Point defects in crystals that contain carbon: defect formation energy and density of states near the Fermi level

Listed below are 15 point defects in crystals that contain carbon. For each, the defect formation energy and density of states near the Fermi level were obtained by calculation with PBEsol in Quantum ESPRESSO.

<table>
<tr><th>crystal</th><th>crystal structure</th><th>defect</th><th>defect formation energy (eV)</th><th>DOS within 0.4 eV of the Fermi level (states/eV per atom)</th></tr>
<tr><td>Ti3CN2</td><td>P-3m1</td><td>C interstitial, cell of 25 atoms</td><td>5.8</td><td>0.359</td></tr>
<tr><td>SiC</td><td>NiAs type</td><td>Si-on-C antisite, cell of 36 atoms</td><td>5.4</td><td>0.119</td></tr>
<tr><td>ZrHfCN</td><td>P4/mmm</td><td>Zr vacancy, cell of 31 atoms</td><td>5.4</td><td>0.196</td></tr>
<tr><td>Ti4In2CN</td><td>P-3m1</td><td>Ti vacancy (next to 3 C), cell of 31 atoms</td><td>5.2</td><td>0.538</td></tr>
<tr><td>Hf4CN3</td><td>I4/mmm</td><td>C interstitial, cell of 33 atoms</td><td>4.9</td><td>0.223</td></tr>
<tr><td>VMnC2</td><td>P-6m2</td><td>V vacancy, cell of 35 atoms</td><td>4.6</td><td>0.408</td></tr>
<tr><td>HfTi3CN3</td><td>R3m</td><td>Hf vacancy, +4.5% biaxial strain in the (0001) plane, cell of 31 atoms</td><td>4.0</td><td>0.318</td></tr>
<tr><td>MoSi2C3</td><td>P3m1</td><td>C-on-Si antisite (site 1 of 4), cell of 48 atoms</td><td>3.9</td><td>0.306</td></tr>
<tr><td>Si4GeC3</td><td>P-43m</td><td>Ge interstitial, cell of 33 atoms</td><td>2.9</td><td>0.101</td></tr>
<tr><td>Zr2CO</td><td>R-3m</td><td>C vacancy, cell of 27 atoms</td><td>2.9</td><td>0.401</td></tr>
<tr><td>Zr3CN2</td><td>P-3m1</td><td>N interstitial, cell of 37 atoms</td><td>2.2</td><td>0.268</td></tr>
<tr><td>Ti2Ta3C5</td><td>C2/m</td><td>C vacancy (site 3 of 3), cell of 29 atoms</td><td>0.7</td><td>0.299</td></tr>
<tr><td>TiNbAlC</td><td>P-3m1</td><td>Nb-on-Ti antisite, cell of 32 atoms</td><td>0.2</td><td>0.340</td></tr>
<tr><td>CrW3C2N2</td><td>Fmm2</td><td>Cr-on-W antisite (next to 4 C and 2 N), −2.4% biaxial strain in the (001) plane, cell of 24 atoms</td><td>−0.2</td><td>0.373</td></tr>
<tr><td>ZrHfAl4C5</td><td>R3m</td><td>Hf-on-Al antisite (site 2 of 4), cell of 33 atoms</td><td>−0.5</td><td>0.131</td></tr>
</table>

The density of states near the Fermi level gives no reliable indication of the defect formation energy in this set. The highest defect formation energy in the table belongs to the C interstitial in Ti3CN2, with 5.8 eV, and the lowest to the Hf-on-Al antisite in ZrHfAl4C5, with −0.5 eV.

Each defect is neutral, and its energy is computed for atoms exchanged with the pure elements.